The table below lists the Poisson's ratio and elastic constant C12 of 11 crystals of space group P3m1 that contain oxygen, all calculated with SevenNet-l3i5 in SevenNet.

\begin{tabular}{lrr}
\hline
crystal & Poisson's ratio & C12 (GPa) \\
\hline
Tl2CO & 0.34 & 58.8 \\
LaLuSO2 & 0.31 & 64.0 \\
ZnHgO2 & 0.39 & 73.8 \\
Mg4SiSnO8 & 0.36 & 80.4 \\
Zr2HfPb3O9 & 0.31 & 88.3 \\
GaCuO2 & 0.41 & 91.0 \\
MgZnO2 & 0.34 & 102.9 \\
Zn5CoO6 & 0.37 & 108.9 \\
ScInO3 & 0.39 & 131.5 \\
Ga2CO & 0.32 & 136.2 \\
ZrHfCO & 0.36 & 145.2 \\
\hline
\end{tabular}

No clear trend links the elastic constant C12 to the Poisson's ratio in the data shown here.